**Table of maximum atomic spin moments for crystals of space group Pmm2**

For 10 crystals of space group Pmm2, we calculated the maximum atomic spin moments with PBE, using VASP 6.6.1. The results are collected in the table. Unlike the other columns, the mean atomic mass comes straight from the formula and not from the calculations.

```
crystal,mean atomic mass (u),max. spin moment of an atom (μB)
MnCoCu3Pd3,77.97,3.92
MnFe2CoPd8,89.74,3.83
MnFe2CoPt8,148.85,3.70
MnFeNi5Pt,74.92,3.45
MnFe2Co7Pt2,80.78,3.35
MnFe2CoNi8,57.93,3.29
V2MnCr3C8,29.21,2.52
Fe2Co3NiP4,47.11,1.15
Hf11VO24,66.62,0.95
V17MnGa2Ge4,56.29,0.00
```

The largest maximum atomic spin moment in the table belongs to MnCoCu3Pd3 and the smallest maximum atomic spin moment to V17MnGa2Ge4. On the whole, the mean atomic mass rises with the maximum atomic spin moment: where the maximum atomic spin moment is larger, the mean atomic mass is mostly higher too. Not every pair fits. Take MnCoCu3Pd3 (maximum atomic spin moment 3.92 μB, mean atomic mass 77.97 u) and MnFe2CoPt8 (maximum atomic spin moment 3.70 μB, mean atomic mass 148.85 u): MnCoCu3Pd3 has the larger maximum atomic spin moment, yet its mean atomic mass is lower. Likewise, V2MnCr3C8 has a larger maximum atomic spin moment than Hf11VO24 (2.52 μB and 0.95 μB), although the mean atomic mass of V2MnCr3C8, 29.21 u, is lower than the 66.62 u found for Hf11VO24. The 3 crystals that contain vanadium have a mean maximum atomic spin moment of 1.16 μB, the others one of 3.24 μB.